Listed below are the maximum atomic spin moment, formation energy and band gap on the k-point mesh of 13 crystals that contain cadmium. The values were calculated with VASP 6.6.1 at the PBE+U level. Gaps under 0.1 eV are given as zero. Whether all of these crystals can be synthesised is not established by calculations of this kind, and some are known only in theory.

| crystal | structure | max. spin moment of an atom (μB) | formation energy (eV/atom) | gap on the k-point mesh (eV) |
|---|---|---|---|---|
| Na2CdFeF7 | Imma | 4.4 | -2.732 | 3.48 |
| CrAlCdO4 | Imma | 3.0 | -2.492 | 2.48 |
| MnCd2B2O6 | P-1 | 4.6 | -2.208 | 1.54 |
| Gd4CdCoS8 | F-43m | 6.9 | -1.783 | 0.57 |
| Cd3FeGe2O8 | Pmc2_1 | 3.8 | -1.768 | 0.78 |
| Cd2Fe2O5 | Cc | 4.2 | -1.514 | 1.35 |
| GaCd2NiO5 | Ima2 | 1.5 | -1.463 | 0.00 |
| Mn2Cd3O7 | I4/mmm | 3.0 | -1.416 | 0.38 |
| Eu2MgCdP3 | C2/m | 6.7 | -0.865 | 0.00 |
| Gd5Cd2Sb6 | Pbam | 7.0 | -0.795 | 0.00 |
| Gd6CdPd7 | R-3 | 7.0 | -0.771 | 0.00 |
| EuCd8Ag4 | I4/mmm | 6.8 | -0.156 | 0.00 |
| EuNb6Cd2Sn4 | P6/mmm | 6.7 | -0.055 | 0.00 |

For the 3 crystals that contain iron, the band gap on the k-point mesh averages 1.87 eV, against 0.50 eV for all other entries. Crystals with a larger band gap on the k-point mesh tend to show a lower formation energy. An exception is provided by Cd2Fe2O5 and Gd4CdCoS8: Cd2Fe2O5 has the larger band gap on the k-point mesh (1.35 eV against 0.57 eV), yet its formation energy is higher (-1.514 eV/atom against -1.783 eV/atom).